The values in the following table, the band gaps of 7 crystals of space group R-3 that contain oxygen, were obtained from HSEsol calculations in VASP. The geometries were taken from an earlier relaxation with PBEsol, a method different from the one used here. The mean atomic mass listed here follows from the formula and is not an outcome of the calculations.

<table>
<tr><th>crystal</th><th>mean atomic mass (u)</th><th>band gap (eV)</th></tr>
<tr><td>MgTiO3</td><td>24.0</td><td>5.26</td></tr>
<tr><td>Sc2SnPbO6</td><td>51.2</td><td>4.37</td></tr>
<tr><td>Y2SnPbO6</td><td>60.0</td><td>4.32</td></tr>
<tr><td>MgTiBi2O6</td><td>58.6</td><td>3.74</td></tr>
<tr><td>In6MoO12</td><td>51.4</td><td>3.64</td></tr>
<tr><td>La2SnPbO6</td><td>70.0</td><td>3.35</td></tr>
<tr><td>SnPbBi2O6</td><td>84.0</td><td>2.62</td></tr>
</table>

At 5.26 eV, the band gap of MgTiO3 is the largest in the table. At the other end stands SnPbBi2O6, whose band gap of 2.62 eV is the smallest. The band gap and the mean atomic mass largely run against each other: a larger band gap usually comes with a lower mean atomic mass.

Not every pair fits, however. Compared with In6MoO12, Y2SnPbO6 has the larger band gap, 4.32 eV against 3.64 eV, and still its mean atomic mass of 60.0 u is higher than the 51.4 u of In6MoO12. Along the series Sc2SnPbO6 4.37 eV, Y2SnPbO6 4.32 eV, La2SnPbO6 3.35 eV, in which a single element moves down its group, the band gap falls at each step.